## Band gap and volume per atom across a set of crystals of space group P1 that contain oxygen

For 8 crystals of space group P1 that contain oxygen the table gives band gap and volume per atom. The numbers were calculated with PBE, run in VASP 6.6.1.

```
crystal      band gap (eV)  volume per atom (Å³)
Al8O11                 3.6                  9.16
H11NO4                 4.5                  9.94
Ga2O3                  1.5                 10.44
In8O11                 0.6                 13.87
Al2O                   0.0                 14.73
Zn3In4O                0.0                 20.11
Be4Cd4Te5O3            1.5                 28.16
Bi3O                   0.0                 31.17
```

Volume per atom and band gap roughly move against each other: where the volume per atom is larger, the band gap is mostly smaller. Compare Be4Cd4Te5O3 and Al2O. The volume per atom of Be4Cd4Te5O3 is larger (28.16 Å³ against 14.73 Å³), but its band gap is larger (1.5 eV against 0.0 eV).